# Point defects in crystals that contain scandium: calculated substitution energy and density of states near the Fermi level

Using Quantum ESPRESSO at the PBEsol level, the substitution energy and density of states near the Fermi level were computed for 6 point defects in crystals that contain scandium, and the table below reports them.

| crystal | crystal structure | defect | substitution energy (eV) | DOS within 0.4 eV of the Fermi level (states/eV per atom) |
|---|---|---|---|---|
| Sc | hcp | Ti-doped, cell of 36 atoms | 0.32 | 1.676 |
| Sc3In | Cu3Au type | Sn-doped, cell of 32 atoms | -0.67 | 1.440 |
| ScHf5 | P-62m | Zr-doped, cell of 36 atoms | 0.06 | 0.836 |
| Sc2ZrAs2S2 | Pmmm | Se-doped, cell of 28 atoms | 0.35 | 0.359 |
| ScAl2GaAs4 | I4/mmm | O-doped, cell of 32 atoms | -3.21 | 0.318 |
| ScZr2InN4 | R3m | Cd-doped, cell of 32 atoms | 0.14 | 0.188 |

Among all entries, Se-doped Sc2ZrAs2S2 shows the highest substitution energy and O-doped ScAl2GaAs4 the lowest substitution energy, with values of 0.35 eV and -3.21 eV respectively. Sorting the table by density of states near the Fermi level does not bring the substitution energy into any recognisable order.

The workflow considers neutral defects only, with energies for atoms taken from or given to the pure elements.